Using GPAW with PBE, we obtained the transverse speed of sound and volume per atom of 6 crystals of space group R-3m, listed below.

| crystal | transverse speed of sound (km/s) | volume per atom (Å³) |
|---|---|---|
| Hg2SeS | 1.4 | 23.04 |
| SnPbSe2 | 2.0 | 28.79 |
| Li4SeS | 3.6 | 16.90 |
| ZrTaB2 | 3.6 | 13.30 |
| TaNb2B6 | 4.9 | 9.23 |
| Y2MgB6 | 5.5 | 11.35 |

As a general tendency, the volume per atom is smaller in crystals whose transverse speed of sound is higher. SnPbSe2 and Hg2SeS go against this trend: SnPbSe2 has the higher transverse speed of sound of the two (2.0 km/s against 1.4 km/s), yet its volume per atom is larger (28.79 Å³ against 23.04 Å³). Among these crystals, SnPbSe2 has the largest volume per atom (28.79 Å³) and TaNb2B6 the smallest (9.23 Å³). The densities here may be slightly too low, since PBE usually gives volumes slightly larger than measured.